Calculated electron affinity, ionisation energy and band gap of films that contain phosphorus

The table lists the electron affinity, ionisation energy and band gap of 8 films that contain phosphorus, as calculated with r2SCAN in VASP. All crystal structures had first been relaxed with PBEsol before the values were calculated.

```
crystal	crystal structure	film	electron affinity (eV)	ionisation energy (eV)	band gap (eV)
Al3As2P(100)	I-4m2	4.0 Å	3.7	5.95	2.3
GaInAsP(11-20)	P3m1	8.1 Å	3.7	5.50	1.8
In3As2P(11-20)	P3m1	8.5 Å	3.9	5.24	1.3
AlGa3As2P2(11-20)	R3m	7.9 Å	4.1	5.51	1.4
Al6SbAsP4(100)	–	8 Å, Sb at the surface	4.3	5.77	1.5
Al4SbAs2P(11-20)	R3m	10.2 Å	4.5	5.21	0.7
Al5As2P3(110)	–	10 Å, As at the surface	4.6	5.76	1.1
AlGa4P5(100)	I-4m2	5.8 Å	5.1	5.67	0.6
```

The band gap is mostly smaller where the electron affinity is larger. Against this trend, the band gap of Al6SbAsP4(100) (1.5 eV) is larger than that of In3As2P(11-20) (1.3 eV), even though the electron affinity of Al6SbAsP4(100) (4.3 eV) is larger than that of In3As2P(11-20) (3.9 eV).